### Calculated density, formation energy and volume per atom of crystals that contain palladium

Take 11 crystals that contain palladium. Their density, formation energy and volume per atom, as listed below, were obtained from RPBE calculations in GPAW. The mean atomic mass is not a calculated result. It follows directly from the formula.

```
crystal             density (g/cm³)  formation energy (eV/atom)  volume per atom (Å³)  mean atomic mass (u)
ScPd3 (Cu3Au type)              9.2                      −0.827                16.506                    91
LaPd3 (Cu3Au type)              9.7                      −0.778                19.572                   115
InAuPd3Sn (P3m1)               11.5                      −0.411                18.098                   125
NiPdSi2 (P4mm)                  6.8                      −0.388                13.448                    55
PdRuGe2 (Pmn2_1)                9.2                      −0.346                15.936                    88
AuPd3SnBi (P3m1)               12.0                      −0.262                19.478                   141
AgPd2Sn (F-43m)                10.2                      −0.237                17.811                   110
VPd3 (Cu3Au type)              10.1                      −0.234                15.185                    93
Na2PdH4 (I4/mmm)                2.6                      −0.214                14.175                    22
NaAgPdH4 (I-4m2)                4.6                       0.027                12.397                    34
PdIr (WC type)                 16.4                       0.190                15.096                   149
```

Now compare the mean atomic mass with the volume per atom. Crystals whose mean atomic mass is higher mostly have a larger volume per atom too. This is a tendency, not a strict rule. Not every pair follows this. For PdIr, the mean atomic mass is 149 u, above the 110 u of AgPd2Sn. But the volume per atom of PdIr is 15.096 Å³, which is smaller than the 17.811 Å³ of AgPd2Sn. LaPd3 has the largest volume per atom here, 19.572 Å³. NaAgPdH4 has the smallest, 12.397 Å³. Now split the table. 3 crystals contain tin. Their mean volume per atom is 18.462 Å³. The others average 15.289 Å³.